Calculations with GPAW at the PBEsol level have now been completed for 12 films with (001) faces that contain carbon, and the table gives their mean nearest-neighbour distance, density of states near the Fermi level and work function.

```
crystal	crystal structure	film	mean nearest-neighbour distance (Å)	DOS within 0.2 eV of the Fermi level (states/eV per atom)	work function (eV)
Hf3Ti2C5(001)	–	12 Å, Ti at the surface	2.1881	0.18	4.91
ZrVC2(001)	–	9 Å, V at the surface	2.0624	0.33	4.76
Ta3V2C5(001)	–	11 Å, V at the surface	2.1035	0.44	4.45
WMoC(001)	P2_1/c	9.1 Å	2.0679	0.61	4.35
ZrHfC2(001)	–	9 Å, Hf at the surface	2.2731	0.16	4.16
Ta2VC3(001)	Immm	9.2 Å	2.1148	0.56	4.05
ZrC(001)	–	9 Å, Zr at the surface	2.2823	0.16	4.01
Si2C(001)	Fd-3m	6.1 Å	1.9857	0.36	3.86
TaC(001)	rock salt	13.3 Å	2.1669	0.28	3.70
TiTa2C3(001)	I4/mmm	13.2 Å	2.1300	0.32	3.66
NbC(001)	–	9 Å, Nb at the surface	2.1274	0.40	3.64
Hf2TaC3(001)	I4/mmm	6.8 Å	2.2190	0.26	3.44
```

In general, the mean nearest-neighbour distance is smaller where the density of states near the Fermi level is higher, with some exceptions. For Ta2VC3(001) and ZrVC2(001), things go the other way: Ta2VC3(001) leads in density of states near the Fermi level with 0.56 states/eV per atom against 0.33 states/eV per atom, but its mean nearest-neighbour distance is larger, at 2.1148 Å compared with 2.0624 Å. In the comparison of Ta3V2C5(001) with Si2C(001), we found a further exception. Here Ta3V2C5(001) has the higher density of states near the Fermi level (0.44 states/eV per atom versus 0.36 states/eV per atom for Si2C(001)), and still its mean nearest-neighbour distance is larger (2.1035 Å versus 1.9857 Å).